This table collects calculated longitudinal speed of sound, Young's modulus and mean nearest-neighbour distance for 9 crystals of space group P4/mmm. The calculations used PET-OMat-S and were carried out in UPET.

| crystal | longitudinal speed of sound (km/s) | Young's modulus (GPa) | mean nearest-neighbour distance (Å) |
|---|---|---|---|
| TaCo6W | 5.66 | 326.43 | 2.5322 |
| Co5NiRu2 | 5.68 | 269.79 | 2.4973 |
| K2ZrWO6 | 7.08 | 233.99 | 2.1525 |
| Al6Ni3PtRu2 | 5.99 | 211.65 | 2.5474 |
| Al5Ni2PtRu2 | 5.89 | 210.95 | 2.5432 |
| TaVFe2 | 5.31 | 200.76 | 2.5009 |
| TiNiSi2 | 6.36 | 138.02 | 2.5976 |
| Mn2HgSi | 4.07 | 106.15 | 2.5472 |
| Al3Cu | 5.65 | 76.89 | 2.6633 |

TaCo6W shows the highest Young's modulus in the table (326.43 GPa). The lowest Young's modulus belongs to Al3Cu (76.89 GPa). Ranked by Young's modulus, the crystals largely fall in the reverse order in mean nearest-neighbour distance, but the match is not exact. One exception is TaCo6W compared with K2ZrWO6. Its Young's modulus of 326.43 GPa exceeds the 233.99 GPa of K2ZrWO6, while its mean nearest-neighbour distance of 2.5322 Å is larger than the 2.1525 Å of K2ZrWO6.

Calculations of this kind do not show whether all of these crystals can be made. Some of them exist only on paper.